Crystals of space group P3m1 and their Fermi velocities

Below are Fermi velocities of 7 crystals of space group P3m1, calculated with LDA using CP2K 2026.2. The calculations start from structures already relaxed with PBE. The column of mean atomic mass is taken from the formulas alone.

| crystal | mean Fermi velocity (×10⁵ m/s) | mean atomic mass (u) |
|---|---|---|
| Co2NCl | 0.996 | 41.8 |
| GaCuS2 | 2.445 | 49.3 |
| VGaGeC | 2.791 | 51.3 |
| TiMnSbAs | 3.316 | 74.9 |
| In2CO | 4.059 | 64.4 |
| Tl2CO | 4.333 | 109.2 |
| Si2GeC | 5.175 | 35.2 |

Across these crystals, knowing the mean atomic mass says little about the Fermi velocity. For the 4 entries that contain carbon, the mean Fermi velocity comes to 4.090 ×10⁵ m/s, while the rest come to 2.252 ×10⁵ m/s.